Crystals that contain silver: minimum direct gap and effective electron mass

Quantum ESPRESSO calculations with PBEsol provided the minimum direct gap and effective electron mass of the 14 crystals that contain silver in the table. The mean atomic mass given in the table derives from the formula alone.

| crystal | structure | minimum direct gap (eV) | mean atomic mass (u) | electron mass (mₑ) |
|---|---|---|---|---|
| YAgO2 | R-3m | 3.030 | 57.2 | 0.604 |
| ScAgS2 | P3m1 | 1.888 | 54.2 | 0.818 |
| LiAgH2O2 | Pma2 | 1.881 | 24.8 | 1.076 |
| CsRbInAgF6 | F-43m | 1.753 | 55.5 | 0.437 |
| AgBO2 | I-42d | 1.588 | 37.7 | 0.488 |
| Ta3AgO8 | Pmmn | 1.505 | 64.9 | 1.101 |
| RbAgO | I4/mmm | 1.500 | 69.8 | 0.495 |
| Li3Ag3I5Br | P3m1 | 1.482 | 88.2 | 0.429 |
| LiAl4Ag3O8 | C2 | 1.406 | 35.4 | 0.433 |
| Ag2SO4 | Fddd | 1.379 | 44.5 | 0.479 |
| KScAg4O4 | I-4m2 | 1.123 | 58.0 | 0.292 |
| LiIn2AgTe4 | I-4 | 0.808 | 106.9 | 0.098 |
| Cs2InAgCl6 | Fm-3m | 0.792 | 70.1 | 0.260 |
| CaAg2GeO4 | I-42m | 0.366 | 49.1 | 0.225 |

The largest and smallest values of the effective electron mass are those of Ta3AgO8 (1.101 mₑ) and LiIn2AgTe4 (0.098 mₑ). Crystals with a larger minimum direct gap generally have a larger effective electron mass as well. Although YAgO2 has a larger minimum direct gap than Ta3AgO8 (3.030 eV and 1.505 eV), its effective electron mass of 0.604 mₑ is smaller than the 1.101 mₑ of Ta3AgO8. The 3 crystals in the table that contain indium differ in mean effective electron mass from the others: 0.265 mₑ compared with 0.585 mₑ. Ta3AgO8 and RbAgO have nearly the same minimum direct gap (1.505 eV and 1.500 eV) but clearly different values of effective electron mass (1.101 mₑ and 0.495 mₑ).